Calculated with PBEsol in GPAW, the maximum atomic spin moments of 9 crystals that contain tellurium are listed here. Mean atomic masses come from the formulas, not from the calculations.

```
crystal             max. spin moment of an atom (μB)  mean atomic mass (u)
FeTeO4 (Cmmm)                                    3.7                 41.24
Mn4Te3Se (P-6m2)                                 3.5                 85.19
CrPtTe2 (P-3m1)                                  2.9                125.57
Mn3CrTe4 (P-3m1)                                 3.4                 90.90
TlFeNiTeS (C222_1)                               1.7                 95.72
TiZnCu2Te4 (Aem2)                                0.2                 93.84
CrCuTe2 (P-4m2)                                  3.0                 92.69
CrCdTeS (P3m1)                                   3.0                 81.02
Mn2Te3 (R-3c)                                    2.5                 98.54
```

As a rule, though not in every case, the crystals with a higher mean atomic mass have a smaller maximum atomic spin moment. An exception is CrPtTe2. Its mean atomic mass, 125.57 u, is higher than that of TiZnCu2Te4, 93.84 u, but its maximum atomic spin moment, 2.9 μB, is larger than the 0.2 μB of TiZnCu2Te4. For TiZnCu2Te4 and CrCuTe2 the mean atomic masses are nearly equal, 93.84 u and 92.69 u, while the maximum atomic spin moments differ clearly, 0.2 μB and 3.0 μB.